Density of states near the Fermi level and defect formation energy for a set of point defects in crystals that contain tungsten

The table lists 19 point defects in crystals that contain tungsten together with their density of states near the Fermi level and defect formation energy, calculated with PBE in VASP.

```
crystal,crystal structure,defect,DOS within 0.4 eV of the Fermi level (states/eV per atom),defect formation energy (eV)
W3MoSi8,Cmmm,"W vacancy (site 2 of 2), cell of 35 atoms",0.135,3.042
TaW2,Fmmm,"W vacancy, −1.2% biaxial strain in the (001) plane, cell of 35 atoms",0.596,3.989
WSn3S8,R-3m,"S interstitial, cell of 25 atoms",0.294,0.599
W,bcc,"O interstitial, cell of 33 atoms",0.484,0.888
NbW2CN2,P3m1,"C-on-N antisite (next to 3 Nb and 3 W), cell of 24 atoms",0.229,0.159
Ir2RuWO8,Cmmm,"C interstitial, cell of 25 atoms",0.313,2.750
Rh3W,P6_3/mmc,"N interstitial, +1% biaxial strain in the (0001) plane, cell of 25 atoms",0.766,1.598
IrWO5,Amm2,"Ir-on-W antisite, cell of 28 atoms",0.308,5.213
WMoSi4,Cmmm,"Mo vacancy, cell of 35 atoms",0.132,3.536
NbW2Si6,C2/m,"Si vacancy (next to 5 Si and 5 W), cell of 26 atoms",0.364,2.843
WSi2,I4/mmm,"O interstitial, cell of 28 atoms",0.196,2.025
Ta2W,P4/mmm,"W-on-Ta antisite (next to 8 Ta), cell of 24 atoms",0.880,-0.228
NbCrW2P2,P4mm,"Cr-on-P antisite (next to 1 Nb, 8 P and 5 W), cell of 24 atoms",0.612,1.847
TiAl6W,C2/m,"C interstitial, cell of 25 atoms",0.320,1.282
ZrHfTi2W8,P3m1,"Ti vacancy (next to 3 Ti, 12 W and 1 Zr), cell of 35 atoms",0.736,5.527
W2SiGe,Pmm2,"Si vacancy, cell of 31 atoms",0.454,3.281
PtW,P4/mmm,"W vacancy, cell of 31 atoms",0.761,1.233
WSiC2,P3m1,"C-on-Si antisite (site 1 of 2), cell of 32 atoms",0.295,3.288
ZrHfW4,F-43m,"W-on-Zr antisite, cell of 24 atoms",0.475,1.600
```

- Of all crystals listed, the W-on-Ta antisite in Ta2W has the highest density of states near the Fermi level (0.880 states/eV per atom) and the Mo vacancy in WMoSi4 the lowest (0.132 states/eV per atom).
- The density of states near the Fermi level gives no reliable indication of the defect formation energy in this set.
- Averaged over the 6 crystals that contain silicon, the density of states near the Fermi level is 0.263 states/eV per atom, compared with 0.521 states/eV per atom for the others.

Only neutral defects are treated, and the pure elements serve as the source and sink of the exchanged atoms.